### Crystals of two elements compared by band gap and effective electron mass

This table holds 6 crystals of two elements. Each row gives the band gap and effective electron mass, calculated with PBE in GPAW 26.7.0. The geometries are those relaxed with r2SCAN+D3(BJ), not with the method used for the values.

<table>
<tr><th>crystal</th><th>structure</th><th>band gap (eV)</th><th>electron mass (mₑ)</th></tr>
<tr><td>TiBr4</td><td>C2/c</td><td>1.613</td><td>3.50</td></tr>
<tr><td>ZrS2</td><td>P6_3mc</td><td>0.882</td><td>0.66</td></tr>
<tr><td>HfS2</td><td>P6_3mc</td><td>1.071</td><td>0.59</td></tr>
<tr><td>HfS2</td><td>CdI2 type</td><td>1.031</td><td>0.59</td></tr>
<tr><td>WS2</td><td>R3m</td><td>1.030</td><td>0.58</td></tr>
<tr><td>SnS2</td><td>P6_3mc</td><td>1.233</td><td>0.39</td></tr>
</table>

ZrS2 shows the smallest band gap, 0.882 eV. TiBr4 shows the largest, 1.613 eV. We find no clear link between the band gap and the effective electron mass in these crystals.